Data brief: maximum atomic spin moment and density of states near the Fermi level of point defects in crystals that contain iron

This brief covers 9 point defects in crystals that contain iron. For each, it gives maximum atomic spin moment and density of states near the Fermi level. The values come from r2SCAN calculations run in the unnamed code. Structure relaxation used a different method: PBEsol.

```
crystal      crystal structure                                                             defect  max. spin moment of an atom (μB)  DOS within 0.4 eV of the Fermi level (states/eV per atom)
FeNi6Pt                 P4/mmm        Fe-on-Ni antisite (next to 8 Ni and 4 Pt), cell of 32 atoms                             3.175                                                      0.873
Fe6Co3Ni2Pd               Cmmm         Co vacancy (next to 8 Fe, 3 Ni and 1 Pd), cell of 23 atoms                             2.993                                                      0.756
FeCo3                   P4/mmm                                Co-on-Fe antisite, cell of 32 atoms                             2.841                                                      0.730
Fe                         bcc                                       Fe vacancy, cell of 31 atoms                             2.792                                                      0.729
Fe3Sn                    Fm-3m                                Fe-on-Sn antisite, cell of 32 atoms                             2.843                                                      0.691
Fe2Co3Cu3                 P4mm  Fe-on-Cu antisite (next to 2 Co, 6 Cu and 4 Fe), cell of 32 atoms                             2.948                                                      0.661
Zr2GaFe3              P6_3/mmc                                         Zn-doped, cell of 36 atoms                             2.045                                                      0.654
Fe2B                    I4/mcm                                 Fe-on-B antisite, cell of 24 atoms                             2.276                                                      0.578
FeCoB2                   I-4m2                                                           12.5% Cu                             1.832                                                      0.410
```

Sorting by density of states near the Fermi level roughly sorts by maximum atomic spin moment too. The crystals with a higher density of states near the Fermi level mostly show a larger maximum atomic spin moment. The Co-on-Fe antisite in FeCo3 goes against this trend. Its density of states near the Fermi level is higher than that of the Fe-on-Cu antisite in Fe2Co3Cu3, 0.730 states/eV per atom against 0.661 states/eV per atom. Yet its maximum atomic spin moment is smaller, 2.841 μB against 2.948 μB. Compare the Fe-on-Cu antisite in Fe2Co3Cu3 and Zn-doped Zr2GaFe3. Their densities of states near the Fermi level are 0.661 states/eV per atom and 0.654 states/eV per atom, nearly equal. Their maximum atomic spin moments are 2.948 μB and 2.045 μB, clearly apart. The Fe-on-Ni antisite in FeNi6Pt has the highest density of states near the Fermi level in the table: 0.873 states/eV per atom. FeCoB2 with 12.5% Cu has the lowest: 0.410 states/eV per atom.